## Shear modulus, elastic constant C12, lattice thermal conductivity at 300 K and elastic constant C11 for a set of crystals of space group P-3m1

The table below lists the shear modulus, elastic constant C12, lattice thermal conductivity at 300 K and elastic constant C11 of 10 crystals of space group P-3m1, all calculated with PET-MAD-S 1.6 in UPET 0.3.1.

\begin{tabular}{lrrrr}
\hline
crystal & shear modulus (GPa) & C12 (GPa) & lattice thermal conductivity at 300 K (W/(m K)) & C11 (GPa) \\
\hline
BaCd2As2 & 27.51 & 26.40 & 3 & 91 \\
Ba3ZrSn2O9 & 102.51 & 85.47 & 8 & 289 \\
AlGaAg2O4 & 53.60 & 87.61 & 26 & 273 \\
Lu2InN3 & 110.95 & 88.70 & 19 & 353 \\
SrMg2Sb2 & 26.33 & 22.66 & 6 & 74 \\
BaCa2Sb2 & 19.07 & 22.36 & 3 & 56 \\
Ba3TiSn2O9 & 107.30 & 88.70 & 7 & 304 \\
Ba3HfSn2O9 & 103.94 & 86.85 & 8 & 294 \\
Sc2InN3 & 129.15 & 101.69 & 14 & 395 \\
Ba3SeS2 & 26.46 & 23.23 & 4 & 77 \\
\hline
\end{tabular}

If you plot the lattice thermal conductivity at 300 K against the elastic constant C12, most points follow a rising trend, so a higher elastic constant C12 usually means a higher lattice thermal conductivity at 300 K. Not every pair follows the trend. Compare BaCd2As2 and SrMg2Sb2: the elastic constant C12 is 26.40 GPa for BaCd2As2 and 22.66 GPa for SrMg2Sb2, while the lattice thermal conductivity at 300 K is 3 W/(m K) and 6 W/(m K), so here the lattice thermal conductivity at 300 K is lower for the crystal whose elastic constant C12 is higher. Averaged over the 6 crystals that contain barium, the lattice thermal conductivity at 300 K comes to 6 W/(m K), compared with 16 W/(m K) for the rest of the table. AlGaAg2O4 and Ba3HfSn2O9 have nearly equal elastic constants C12, 87.61 GPa and 86.85 GPa, yet quite different lattice thermal conductivities at 300 K, 26 W/(m K) and 8 W/(m K).